Results for point defects in crystals that contain bismuth, defect formation energy, maximum shift of a host atom and outward shift of the neighbours

The table below gives the defect formation energy, maximum shift of a host atom and outward shift of the neighbours of 10 point defects in crystals that contain bismuth, all calculated with PBE+D3(BJ) in the unnamed plane-wave code.

```
crystal       crystal structure                                                                 defect  defect formation energy (eV)  max. shift of a host atom (Å)  mean outward shift of neighbours (Å)
Bi3SbTe6                     Pm                      Sb-on-Te antisite (site 3 of 6), cell of 30 atoms                           0.7                            0.2                                  -0.1
Bi3Sb3Te5Se4                 Cm            Bi-on-Te antisite (next to 1 Bi and 2 Sb), cell of 30 atoms                           0.5                            0.2                                  -0.1
Bi2I5Br                      Cm                       Br-on-I antisite (site 1 of 3), cell of 24 atoms                          -0.2                            0.1                                   0.0
BiSb3Te6                     Cm                             Te vacancy (site 2 of 6), cell of 29 atoms                           1.6                            0.4                                  -0.2
TaBiS4                       Cm                                           Bi vacancy, cell of 35 atoms                           1.8                            0.7                                   0.0
Bi4Te3Se3                    Pm                             Bi vacancy (site 6 of 8), cell of 39 atoms                           2.2                            1.8                                  -0.2
BiSb3Te4S2                  R3m                       S-on-Te antisite (site 3 of 4), cell of 30 atoms                          -0.3                            0.2                                  -0.1
ScBiTe2S                    R3m                              S vacancy (6-fold site), cell of 29 atoms                           4.1                            0.2                                   0.1
PdBi2                    I4/mmm  Bi vacancy, −1.2% biaxial strain in the (001) plane, cell of 26 atoms                           0.9                            0.2                                  -0.1
BiSbN2F2                   C2/c                                           Sb vacancy, cell of 23 atoms                           7.8                            0.8                                   0.3
```

Of the crystals in the table, the Sb vacancy in BiSbN2F2 has the highest defect formation energy, 7.8 eV, and the S-on-Te antisite in BiSb3Te4S2 the lowest defect formation energy, -0.3 eV. As a tendency, a higher defect formation energy goes with a larger maximum shift of a host atom. An exception is the S vacancy in ScBiTe2S: its defect formation energy is higher than that of the Te vacancy in BiSb3Te6 (4.1 eV against 1.6 eV), yet its maximum shift of a host atom is smaller (0.2 Å against 0.4 Å).

These are neutral defects. The reference for the exchanged atoms is the pure elements.